**Calculated surface energy and mean nearest-neighbour distance of films with (001) faces that contain cobalt**

For 17 films with (001) faces that contain cobalt, the surface energy and mean nearest-neighbour distance were calculated in MACE 0.3.16 with MACE-MPA-0. The results are tabulated here.

| crystal | crystal structure | film | surface energy (J/m²) | mean nearest-neighbour distance (Å) |
|---|---|---|---|---|
| CoB(001) | Pnma | 3.9 Å | 2.46 | 1.868 |
| Co2C(001) | Pnnm | 11.4 Å | 2.40 | 1.872 |
| AlCo(001) | P2_13 | 4.5 Å | 1.90 | 2.310 |
| CoNi2Si6(001) | Immm | 11.4 Å | 1.32 | 2.311 |
| Co(001) | Fd-3m | 6.0 Å | 2.40 | 2.315 |
| CoRuSiGe(001) | P2_1 | 9.4 Å | 1.78 | 2.335 |
| CoRuSi2(001) | P2_1 | 4.6 Å | 1.82 | 2.351 |
| Mn2Co(001) | Fmmm | 6.0 Å | 2.88 | 2.402 |
| CoIrGe2(001) | P2_1 | 14.4 Å | 1.11 | 2.413 |
| Fe2CoRh(001) | Cmcm | 4.1 Å | 1.98 | 2.427 |
| CoIrSiGe(001) | P2_1 | 4.8 Å | 1.18 | 2.428 |
| Co2Ni2Cu(001) | Immm | 6.2 Å | 2.71 | 2.432 |
| Fe2Co3(001) | I4/mmm | 21.2 Å | 2.50 | 2.433 |
| Al2CoRu(001) | P2_1 | 9.3 Å | 1.91 | 2.439 |
| CoCu(001) | P2/m | 12.1 Å | 1.60 | 2.451 |
| CoRu3(001) | C2/m | 4.6 Å | 2.43 | 2.512 |
| Li2MnCoAs2(001) | P-4m2 | 18.7 Å | 0.32 | 2.517 |

Of all entries, Mn2Co(001) shows the highest surface energy (2.88 J/m²) and Li2MnCoAs2(001) the lowest surface energy (0.32 J/m²). No trend links the mean nearest-neighbour distance to the surface energy among the listed crystals. CoIrSiGe(001) and Co2Ni2Cu(001) have nearly the same mean nearest-neighbour distance (2.428 Å and 2.432 Å) but clearly different surface energy (1.18 J/m² and 2.71 J/m²). Averaged over the 3 crystals that contain germanium, the surface energy is 1.36 J/m². Averaged over the others, it is 2.04 J/m².